### Table of Fermi velocity and density of states near the Fermi level for crystals of space group I4/mmm

Please find below the Fermi velocity and density of states near the Fermi level of 13 crystals of space group I4/mmm, which I calculated with r2SCAN in VASP 6.6.1. For the structures themselves, I relied on an earlier relaxation with PBE. Unlike the other columns, the mean atomic mass is taken from the formula rather than from the calculations.

| crystal | mean Fermi velocity (×10⁵ m/s) | mean atomic mass (u) | DOS within 0.2 eV of the Fermi level (states/eV per atom) |
|---|---|---|---|
| LaC2 | 7.559 | 54.31 | 0.32 |
| Ag3Pd | 10.954 | 107.51 | 0.27 |
| TaAl2Pt | 3.653 | 107.50 | 0.55 |
| ZrGa3 | 7.796 | 75.10 | 0.27 |
| ScAu2 | 6.049 | 146.30 | 0.34 |
| Cu2Ir | 3.933 | 106.44 | 0.85 |
| AlAu2 | 12.198 | 140.31 | 0.24 |
| Zr2Cu | 4.079 | 82.00 | 0.55 |
| ZnN2 | 5.950 | 31.13 | 0.51 |
| Co2Ir | 4.237 | 103.36 | 0.95 |
| TaAs2 | 9.156 | 110.26 | 0.44 |
| TaNi2 | 4.394 | 99.45 | 0.41 |
| Hf2Cu | 3.946 | 140.18 | 0.46 |

The density of states near the Fermi level ranges from 0.24 states/eV per atom for AlAu2 to 0.95 states/eV per atom for Co2Ir. Crystals with a higher Fermi velocity tend, on the whole, to have a lower density of states near the Fermi level.

An exception can be seen in Co2Ir, whose Fermi velocity (4.237 ×10⁵ m/s) is higher than that of TaAl2Pt (3.653 ×10⁵ m/s), while its density of states near the Fermi level (0.95 states/eV per atom) is higher than that of TaAl2Pt (0.55 states/eV per atom). Comparing TaAs2 with LaC2 gives a further counterexample: the Fermi velocity is 9.156 ×10⁵ m/s for TaAs2 and 7.559 ×10⁵ m/s for LaC2, whereas the density of states near the Fermi level is 0.44 states/eV per atom for TaAs2 and 0.32 states/eV per atom for LaC2, so the density of states near the Fermi level of TaAs2 is higher despite its higher Fermi velocity. Cu2Ir and Hf2Cu have nearly the same Fermi velocity (3.933 ×10⁵ m/s and 3.946 ×10⁵ m/s) but clearly different values of density of states near the Fermi level (0.85 states/eV per atom and 0.46 states/eV per atom). The mean density of states near the Fermi level is 0.62 states/eV per atom for the 3 crystals that contain copper, against 0.43 states/eV per atom for the rest.